# Properties of crystals that contain oxygen: band gaps

This table contains band gaps of 20 crystals that contain oxygen, computed at the LDA level with PySCF. Structural relaxation had been carried out separately, with PBE, prior to these calculations. The mean atomic mass is not a calculated result. It follows directly from the chemical formula.

| crystal | structure | mean atomic mass (u) | band gap (eV) |
|---|---|---|---|
| SiO2 | Fd-3m | 20.03 | 5.930 |
| Li4SiO4 | Cmcm | 13.32 | 5.222 |
| Li8SiGeO8 | Amm2 | 15.79 | 4.372 |
| SiGeN2O | P2_1 | 28.95 | 3.566 |
| LaAlO3 | I4/mcm | 42.78 | 3.278 |
| BaZrO3 | cubic perovskite | 55.31 | 2.914 |
| PbZrO3 | Amm2 | 69.28 | 2.495 |
| BaTiO3 | Amm2 | 46.64 | 2.234 |
| AlInO3 | R32 | 37.96 | 2.154 |
| TaBiO4 | Cmmm | 75.65 | 2.004 |
| TaAsO4 | Cmmm | 53.31 | 1.243 |
| SrCaSn2O6 | P4/mmm | 46.11 | 0.789 |
| SnO2 | rutile | 50.24 | 0.388 |
| LaAgO2 | P-6m2 | 69.69 | 0.000 |
| PrO2 | fluorite | 57.64 | 0.000 |
| LaAuO2 | P-6m2 | 91.97 | 0.000 |
| EuO | rock salt | 83.98 | 0.000 |
| YbO | rock salt | 94.52 | 0.000 |
| CdPbO2 | P4/mmm | 87.90 | 0.000 |
| AuSbO2 | P4mm | 87.68 | 0.000 |

Where the mean atomic mass is higher, the band gap is usually smaller. One exception is given by PbZrO3 and SrCaSn2O6, with values of mean atomic mass of 69.28 u and 46.11 u and values of band gap of 2.495 eV and 0.789 eV. Here the crystal with the higher mean atomic mass, PbZrO3, has the larger band gap.

Values of band gap of 2.495 eV for PbZrO3 and 0.000 eV for LaAgO2 are found, despite nearly equal values of mean atomic mass of 69.28 u and 69.69 u. A mean band gap of 4.772 eV is found for the 4 crystals that contain silicon. For the others, the mean is 1.094 eV.